### Calculated volume per atom and band gap for crystals that contain nitrogen

This brief covers 14 crystals that contain nitrogen. The volume per atom and band gap in the table come from my PBE calculations in ABINIT 10.8.3.

| crystal | volume per atom (Å³) | band gap (eV) |
|---|---|---|
| GaAlN2 (Pmn2_1) | 11.22 | 2.763 |
| ZrHf2CN2 (P3m1) | 12.22 | 0.000 |
| ScAl3N4 (Pm-3m) | 9.36 | 2.115 |
| Al5InN6 (P31m) | 11.42 | 2.938 |
| SrTiN2 (P4/nmm) | 14.69 | 0.837 |
| Mg3H3N (Pm-3m) | 10.75 | 3.298 |
| AlIn2BN4 (Cm) | 11.93 | 0.865 |
| GaBPN (P3m1) | 12.03 | 0.436 |
| ScAlN2 (P4/mmm) | 10.17 | 0.756 |
| AlGaPN (Pmm2) | 15.54 | 0.000 |
| Ga3InAsN3 (P3m1) | 15.51 | 0.000 |
| AlB2N3 (Imm2) | 7.35 | 3.084 |
| AlGa5N6 (P31m) | 11.60 | 2.121 |
| Al5BN6 (R3) | 9.77 | 4.259 |

As a rule, the volume per atom is smaller where the band gap is larger, with some exceptions. Compare AlGa5N6 with ScAlN2: AlGa5N6 has the larger band gap (2.121 eV versus 0.756 eV), but a volume per atom (11.60 Å³) that is larger than that of ScAlN2 (10.17 Å³). Al5InN6 compared with ScAl3N4 is a further case. Its band gap is larger (2.938 eV vs. 2.115 eV), and its volume per atom is nevertheless larger (11.42 Å³ vs. 9.36 Å³). Band gaps calculated with PBE are usually smaller than measured ones.